Calculated values of change in volume per atom, maximum atomic spin moment, distance to the site's neighbours and maximum gap near the Fermi level are given below for 6 zinc-doped crystals. All were obtained with PBEsol using VASP 6.6.1.

```
crystal,crystal structure,defect,change in volume (%),max. spin moment of an atom (μB),mean distance to neighbours (Å),max. gap near the Fermi level (eV)
In2O3,R-3c,"Zn-doped, cell of 30 atoms",-1.4,0.12,2.121,0.980
LiAl4Cu3O8,C2,"Zn-doped, cell of 32 atoms",0.4,0.27,1.990,1.148
GaIn3O6,R3,"Zn-doped, cell of 40 atoms",-0.9,0.10,2.140,1.300
SrMnSbF,P4/nmm,"Zn-doped, cell of 32 atoms",0.3,3.62,2.856,0.294
AlCuO2,P6_3/mmc,"Zn-doped, cell of 32 atoms",0.9,0.18,1.965,1.181
NiCO3,R-3c,"Zn-doped, cell of 40 atoms",0.9,1.53,2.089,1.433
```

The change in volume per atom is -1.4 % for Zn-doped In2O3 and 0.9 % for Zn-doped NiCO3, a clear difference, even though the distance to the site's neighbours is almost the same (2.121 Å and 2.089 Å). The change in volume per atom is mostly smaller where the distance to the site's neighbours is larger. This tendency is not followed by Zn-doped SrMnSbF and Zn-doped In2O3. Although Zn-doped SrMnSbF has the larger distance to the site's neighbours (2.856 Å against 2.121 Å), its change in volume per atom is larger (0.3 % against -1.4 %).